**Calculated bulk modulus, volume per atom and shear modulus of crystals of space group Pmmm**

We ran PET-OMat-S calculations in UPET 0.3.1 for 10 crystals of space group Pmmm and report their bulk modulus, volume per atom and shear modulus in the following table.

| crystal | bulk modulus (GPa) | volume per atom (Å³) | shear modulus (GPa) |
|---|---|---|---|
| FeCoPd2 | 150.0 | 13.56 | 74.65 |
| Fe2Ni4PdIr | 179.1 | 12.22 | 92.28 |
| HfTiGa4 | 92.6 | 17.12 | 47.48 |
| NbCr3C4 | 226.7 | 9.39 | 134.49 |
| Co3PtSi8 | 159.8 | 13.66 | 48.59 |
| Mn3Co2Ni7 | 165.7 | 11.23 | 85.83 |
| MnCoNi2 | 157.0 | 11.37 | 70.70 |
| GaFe2Cu2Ag3 | 106.5 | 14.60 | 32.98 |
| Nb3Al5 | 131.6 | 16.51 | 68.32 |
| NbCoRhRu | 232.9 | 13.97 | 123.98 |

HfTiGa4 has the largest volume per atom in the table, 17.12 Å³, and NbCr3C4 the smallest, 9.39 Å³. As a rule, the shear modulus tends to be lower where the volume per atom is larger.

An example that does not fit is NbCoRhRu, whose volume per atom (13.97 Å³) is larger than that of MnCoNi2 (11.37 Å³), although its shear modulus (123.98 GPa) is higher than that of MnCoNi2 (70.70 GPa). Averaged over the 3 crystals that contain nickel, the volume per atom is 11.61 Å³. For the rest it is 14.12 Å³.